## Calculated electron affinity, band gap and ionisation energy of films with (010) faces

We report here the electron affinity, band gap and ionisation energy of 13 films with (010) faces. Each value comes from a PBEsol calculation run in Quantum ESPRESSO.

```
crystal           crystal structure                    film  electron affinity (eV)  band gap (eV)  ionisation energy (eV)
KClO3(010)                        –  11 Å, O at the surface                    1.63          5.125                    6.75
SiO2(010)                    Pna2_1                   7.1 Å                    4.36          3.611                    7.97
TaAlO4(010)                    C2/c                  10.0 Å                    3.82          3.187                    7.01
Bi2O3(010)                   P2_1/c                   4.0 Å                    2.27          3.059                    5.33
ZrSiN2F2(010)                     –   7 Å, F at the surface                    3.25          2.707                    5.95
TiO2(010)                      Pbcn                  11.0 Å                    4.49          2.667                    7.15
Li2ZnGeO4(010)                 C2/m                   7.3 Å                    3.57          2.290                    5.86
SnS(010)                       Pnma                   8.1 Å                    4.07          1.068                    5.14
Sc2AlIn2N5(010)                Imm2                   6.8 Å                    3.23          0.969                    4.20
AlIn2Sb2P(010)                   Cm                   8.8 Å                    4.00          0.964                    4.96
Pb5Te2Se2S(010)                 R3m                   6.6 Å                    4.07          0.504                    4.58
PtI2(010)                    P2_1/c                  12.8 Å                    5.06          0.467                    5.53
Al3Ga2InAs6(010)                 Cm                   6.1 Å                    5.01          0.248                    5.26
```

- There is a general tendency for the band gap to be larger in crystals whose ionisation energy is higher.
- An exception is found in Al3Ga2InAs6(010) and Sc2AlIn2N5(010). The ionisation energy is 5.26 eV for Al3Ga2InAs6(010) and 4.20 eV for Sc2AlIn2N5(010), so Al3Ga2InAs6(010) has the higher ionisation energy, while its band gap, 0.248 eV, is smaller than that of Sc2AlIn2N5(010), 0.969 eV.
- The 6 crystals that contain oxygen have a mean ionisation energy of 6.68 eV, the others one of 5.09 eV.